Electron affinity, mean nearest-neighbour distance and ionisation energy calculated for films with (010) faces

The following table gives electron affinity, mean nearest-neighbour distance and ionisation energy for 12 films with (010) faces. The values were obtained with PBEsol, as implemented in the unnamed code.

| crystal | crystal structure | film | electron affinity (eV) | mean nearest-neighbour distance (Å) | ionisation energy (eV) |
|---|---|---|---|---|---|
| HfSiO4(010) | Cmmm | 6.5 Å | 5.3 | 1.8251 | 7.345 |
| ScAlIn2N4(010) | Cm | 3.4 Å | 3.0 | 1.9011 | 4.797 |
| Na2Ag3Cl5(010) | C2/m | 5.9 Å | 3.4 | 2.5683 | 5.381 |
| AlIn2P3(010) | Imm2 | 18.2 Å | 4.1 | 2.4230 | 5.294 |
| CdSbS2Br(010) | C2/m | 7.8 Å | 4.3 | 2.5433 | 6.117 |
| Si6Sb2N4O3(010) | – | 8 Å, Sb at the surface | 2.8 | 1.7565 | 4.181 |
| ScAlN2(010) | Pna2_1 | 10.3 Å | 2.0 | 1.9027 | 4.441 |
| TlAgSe(010) | Pnma | 4.6 Å | 3.4 | 2.6801 | 4.053 |
| Sc3GaIn2N6(010) | C2/m | 14.4 Å | 3.4 | 2.1507 | 4.102 |
| Li2O(010) | Pnma | 9.3 Å | 1.2 | 1.8824 | 3.838 |
| Ga3InSbAs3(010) | Cm | 4.2 Å | 3.7 | 2.4566 | 5.118 |
| GaAlP2(010) | Pmc2_1 | 20.0 Å | 3.9 | 2.3407 | 5.422 |

The ionisation energy and the electron affinity tend to rise together: a higher ionisation energy usually comes with a larger electron affinity. The tendency fails for ScAlN2(010) and TlAgSe(010). Although ScAlN2(010) has the higher ionisation energy, 4.441 eV against 4.053 eV, its electron affinity of 2.0 eV is smaller than the 3.4 eV of TlAgSe(010). The comparison of ScAlIn2N4(010) with Sc3GaIn2N6(010) likewise departs from the trend: with a higher ionisation energy of 4.797 eV against 4.102 eV, ScAlIn2N4(010) still has a smaller electron affinity, 3.0 eV compared with 3.4 eV. Crystals that contain nitrogen, 4 in this table, reach a mean ionisation energy of 4.380 eV. The remaining crystals have a mean of 5.321 eV.